# Mean nearest-neighbour distance and density of states near the Fermi level: results for films with (10-10) faces

For 16 films with (10-10) faces, we calculated mean nearest-neighbour distance and density of states near the Fermi level with PBEsol in GPAW 26.7.0. The results are in the table.

```
crystal	crystal structure	film	mean nearest-neighbour distance (Å)	DOS within 0.2 eV of the Fermi level (states/eV per atom)
In(10-10)	hcp	8.7 Å	3.2298	0.494
CaCdPb(10-10)	P-62m	13.3 Å	3.0544	0.391
YInBiTe3(10-10)	–	8 Å, Y at the surface	2.9708	0.337
ScTe(10-10)	NiAs type	14.0 Å	2.8632	0.746
Ti3Al(10-10)	–	10 Å, Al at the surface	2.7871	1.271
CrTe(10-10)	NiAs type	10.5 Å	2.7480	0.598
HfAl2(10-10)	P6_3/mmc	13.5 Å	2.7165	0.454
PtSn(10-10)	NiAs type	14.3 Å	2.7004	0.436
CuAu3Sn4(10-10)	P-3m1	7.4 Å	2.6812	0.548
CuPt(10-10)	R-3m	6.2 Å	2.5576	0.826
Co2Cu(10-10)	P-3m1	6.4 Å	2.3741	1.071
ZrN(10-10)	NiAs type	8.2 Å	2.2193	0.381
Nb2C(10-10)	–	8 Å, Nb at the surface	2.1349	0.878
Ru2B3(10-10)	P6_3/mmc	7.5 Å	1.9915	0.407
Ti2CO(10-10)	R-3m	3.5 Å	1.9764	0.641
MoSiC2(10-10)	P6_3mc	13.4 Å	1.9003	0.405
```

Sorted by density of states near the Fermi level, the crystals show no clear pattern in mean nearest-neighbour distance.